# Crystals that contain oxygen, calculated minimum optical phonon frequency and minimum direct gap

For 14 crystals that contain oxygen, minimum optical phonon frequency and minimum direct gap were calculated with PBE using VASP 6.6.1 and are tabulated below.

| crystal | min. optical phonon at Γ (cm⁻¹) | minimum direct gap (eV) |
|---|---|---|
| InHO2 (Pmn2_1) | 100.17 | 1.74 |
| AlInO3 (P6_3/mmc) | 90.58 | 2.45 |
| SrHfTiPbO6 (F-43m) | −120.38 | 2.53 |
| Li2TaNbO6 (Fm-3m) | −233.28 | 1.97 |
| SiSn3O8 (C2/m) | 115.14 | 1.02 |
| SrZrHfSnO6 (R3m) | −107.60 | 3.44 |
| LiYSO (P3m1) | 122.63 | 2.62 |
| BaHf2PbO6 (P4/mmm) | −70.18 | 3.50 |
| Mg2TaAlO6 (P4/mmm) | −191.42 | 2.53 |
| Mg5Zn2O7 (I4/mmm) | 88.30 | 3.19 |
| Li2CO3 (P6_3/mcm) | 59.31 | 4.22 |
| SrBe3O4 (P-62c) | 95.02 | 4.11 |
| SiGe2SnO8 (Cmm2) | 148.15 | 1.40 |
| Li8Se3O (Pm-3m) | −137.32 | 2.45 |

Across the table, minimum optical phonon frequency and minimum direct gap vary without a clear relation. The mean minimum optical phonon frequency is −99.39 cm⁻¹ among the 3 crystals that contain hafnium and 23.39 cm⁻¹ among the others. The table gives imaginary frequencies as negative values. Any such value means that the structure is not stable in this form. Calculations of this kind cannot tell whether each crystal can be made, and some of them exist only on paper.